For this report I calculated the minimum direct gaps of 16 crystals that contain zinc with PBE+D3(BJ), using CP2K 2026.2, and the results are collected in the table. The crystal structures used here had already been relaxed with PBEsol. I added the mean atomic mass for comparison. It is taken from the formula and is not an output of the calculations.

| crystal | structure | mean atomic mass (u) | minimum direct gap (eV) |
|---|---|---|---|
| MgZn3SeS3 | R3m | 49.4 | 1.674 |
| MgZn3CdSe5 | R3m | 72.8 | 0.997 |
| MgZnO2 | R-3m | 30.4 | 2.855 |
| MgZn2O3 | P3m1 | 33.8 | 1.262 |
| Zn2GaInO5 | P6_3/mmc | 43.9 | 1.266 |
| Zn3Cd2HgTe6 | P3m1 | 115.6 | 0.400 |
| Mg2Zn2Te3S | Pm | 74.3 | 0.568 |
| ZnS | P6_3mc | 48.7 | 2.198 |
| Zn2HgSe3 | Imm2 | 94.7 | 0.377 |
| Mg3Zn2CdO6 | P3m1 | 34.3 | 1.584 |
| Mg2ZnCdO4 | Pmm2 | 36.3 | 2.100 |
| ZnGaTlO4 | R3m | 57.6 | 0.434 |
| Zn2SiSnO6 | R3 | 37.4 | 2.465 |
| ZnCdSn2O4 | Pmm2 | 59.9 | 1.245 |
| K3ZnH5 | I4/mcm | 20.9 | 3.773 |
| ZnCd7S8 | P3m1 | 69.3 | 1.232 |

Of all the crystals in the table, K3ZnH5 has the largest minimum direct gap (3.773 eV) and Zn2HgSe3 the smallest (0.377 eV). Crystals with a larger minimum direct gap mostly have a lower mean atomic mass, though this is a tendency and not a strict rule. I noticed at least one case that does not fit. With 2.198 eV, the minimum direct gap of ZnS is larger than the 1.262 eV of MgZn2O3, but the mean atomic mass of ZnS is higher, at 48.7 u against 33.8 u.